Bulk modulus and volume per atom of crystals of four elements

Below, 9 crystals of four elements are listed together with their bulk modulus and volume per atom. All values were computed in SevenNet with SevenNet-0.

| crystal | structure | bulk modulus (GPa) | volume per atom (Å³) |
|---|---|---|---|
| SrZrNi2Sb2 | R3m | 63.96 | 23.3 |
| YSc6InN8 | C2/m | 194.38 | 12.1 |
| Al6SbAs2P3 | C2 | 78.70 | 22.8 |
| HfNbRu2Mo4 | P4/mmm | 230.77 | 16.2 |
| Zn3In2GeO8 | Cm | 144.55 | 12.3 |
| Al3Ga2As2P3 | Cm | 78.62 | 21.8 |
| FePdSn2Pb2 | C2 | 69.06 | 22.2 |
| LaLuCu2O4 | C2/m | 102.90 | 16.4 |
| ZnCdHg2Te4 | Pmm2 | 36.45 | 34.8 |

A higher bulk modulus is, for most entries, accompanied by a smaller volume per atom. Compared with Al3Ga2As2P3, Al6SbAs2P3 combines a higher bulk modulus (78.70 GPa versus 78.62 GPa) with a larger volume per atom (22.8 Å³ versus 21.8 Å³), contrary to the tendency stated above. Among these crystals, HfNbRu2Mo4 has the highest bulk modulus (230.77 GPa) and ZnCdHg2Te4 the lowest bulk modulus (36.45 GPa).